**Calculated mean nearest-neighbour distance, energy above the bulk, density of states near the Fermi level and work function of sheets that contain tellurium**

The data set covers 8 sheets that contain tellurium. For each of them the table gives the mean nearest-neighbour distance, energy above the bulk, density of states near the Fermi level and work function, calculated with LDA in CP2K.

| crystal | form | mean nearest-neighbour distance (Å) | energy above the bulk (J/m²) | DOS within 0.2 eV of the Fermi level (states/eV per atom) | work function (eV) |
|---|---|---|---|---|---|
| SiTe2 | single layer | 2.6933 | 0.20 | 0.43 | 5.04 |
| Sc2Te2Se | 2 layers | 2.7845 | 0.27 | 0.13 | 5.39 |
| In3Te4 | 2 layers | 2.9113 | 0.28 | 0.21 | 5.14 |
| Ti2Te2C | 2 layers | 2.3456 | 0.28 | 0.96 | 4.63 |
| GaSbTe3 | single layer | 2.8656 | 0.31 | 0.40 | 5.14 |
| ZrTe2 | 4 layers | 2.8640 | 0.33 | 0.31 | 5.13 |
| Ni2SbTe2 | 2 layers | 2.5483 | 0.44 | 0.50 | 4.78 |
| CrTe2 | 3 layers | 2.6494 | 0.46 | 0.56 | 5.31 |

Of all the crystals here, In3Te4 has the largest mean nearest-neighbour distance (2.9113 Å) and Ti2Te2C the smallest mean nearest-neighbour distance (2.3456 Å). On the whole, a larger mean nearest-neighbour distance goes with a lower density of states near the Fermi level in this table. This does not hold for GaSbTe3 and Sc2Te2Se: GaSbTe3 has the larger mean nearest-neighbour distance of the two, 2.8656 Å against 2.7845 Å, and still the higher density of states near the Fermi level, 0.40 states/eV per atom against 0.13 states/eV per atom.